# Band gaps of crystals that contain antimony

This table covers band gaps for 7 crystals that contain antimony. The numbers come from calculations. They were run in GPAW with PW91. A separate method was used for the structures. They were relaxed with PBE first. The mean atomic mass is known from the formula alone. The calculations do not produce it.

| crystal | structure | mean atomic mass (u) | band gap (eV) |
|---|---|---|---|
| Al4BiSb3 | P-4m2 | 85.27 | 0.761 |
| InAlSb2 | R3m | 96.33 | 0.150 |
| GeBiSbTe4 | I-4m2 | 130.54 | 0.000 |
| Li3SbTe4 | I-42m | 81.62 | 0.696 |
| Al4BiSb2As | I-42m | 79.42 | 0.650 |
| Mn4Sb3As | P-6m2 | 82.49 | 0.000 |
| TiMn2Co4Sb | P4/mmm | 64.40 | 0.000 |

Sort the crystals by mean atomic mass. The band gap then shows no clear order. 3 of the crystals contain aluminium. Their mean band gap is 0.520 eV. For the others it is 0.174 eV.

Keep in mind that PW91 usually gives band gaps that are too small compared with measurement.